I ran LDA calculations in GPAW 26.7.0 for 16 films with (0001) faces and collected their work function and density of states near the Fermi level in the table below. The geometries come from an earlier relaxation with PBE.

| crystal | crystal structure | film | work function (eV) | DOS within 0.2 eV of the Fermi level (states/eV per atom) |
|---|---|---|---|---|
| Ti(0001) | hcp | 13.9 Å | 4.6 | 1.54 |
| MgCoCu(0001) | – | 13 Å, Mg at the surface | 4.4 | 0.85 |
| NbGe2(0001) | P6_222 | 9.1 Å | 4.5 | 0.89 |
| Cu2Ag(0001) | – | 7 Å, Cu at the surface | 4.6 | 0.35 |
| FeCo2(0001) | – | 12 Å, Co at the surface | 5.3 | 1.38 |
| Mg3Au(0001) | P6_3/mmc | 4.3 Å | 3.2 | 0.35 |
| Lu(0001) | – | 11 Å, Lu at the surface | 3.5 | 2.31 |
| Co(0001) | P6_3/mmc | 14.1 Å | 5.3 | 0.93 |
| Hf3Sb(0001) | P6_3/mmc | 10.3 Å | 4.3 | 0.76 |
| Au(0001) | hcp | 12.2 Å | 5.5 | 0.27 |
| Sn(0001) | P6_3/mmc | 15.4 Å, H-capped | 4.7 | 0.03 |
| LuSc(0001) | – | 11 Å, Sc at the surface | 3.4 | 2.90 |
| Al2Tl3(0001) | – | 14 Å, Al at the surface | 4.1 | 0.48 |
| Tl3Cd2(0001) | – | 14 Å, Cd at the surface | 4.2 | 0.63 |
| LuHf(0001) | – | 11 Å, Hf at the surface | 4.2 | 2.04 |
| Li5Sn2(0001) | R-3m | 6.6 Å | 2.7 | 0.44 |

Au(0001) has the largest work function in the table, 5.5 eV, and Li5Sn2(0001) has the smallest work function, 2.7 eV. There is no clear tendency linking work function and density of states near the Fermi level among these entries. Mean work function: 5.0 eV for the 3 crystals that contain cobalt, 4.1 eV for the others.